Below are the lattice parameter b, lattice parameter a and formation energy for 9 crystals of space group Immm that contain carbon. All values come from PET-MAD-S 1.6 calculations that I ran in UPET 0.3.1.

| crystal | b (Å) | a (Å) | formation energy (eV/atom) |
|---|---|---|---|
| HfTa2C3 | 4.5125 | 3.19 | -0.8783 |
| Ta3Nb2C5 | 4.4699 | 3.16 | -0.7247 |
| Ta2NbC3 | 4.4665 | 3.16 | -0.7281 |
| Ta4WC5 | 4.4394 | 3.14 | -0.5405 |
| Ta3Mo2C5 | 4.4266 | 3.14 | -0.4031 |
| TaNb2CN2 | 4.4204 | 3.12 | -1.0083 |
| Ta3W2C5 | 4.4169 | 3.13 | -0.3462 |
| Ti2TaC3 | 4.3823 | 3.10 | -1.0020 |
| NbV2CN2 | 4.2730 | 2.98 | -0.9816 |

I find the largest lattice parameter a for HfTa2C3, 3.19 Å, and the smallest lattice parameter a for NbV2CN2, 2.98 Å. Crystals with a larger lattice parameter a tend to have a larger lattice parameter b as well, though not in every case. I find that Ta3W2C5 and TaNb2CN2 break the tendency. Ta3W2C5 has the larger lattice parameter a (3.13 Å to 3.12 Å), while its lattice parameter b, 4.4169 Å, is smaller than that of TaNb2CN2, 4.4204 Å.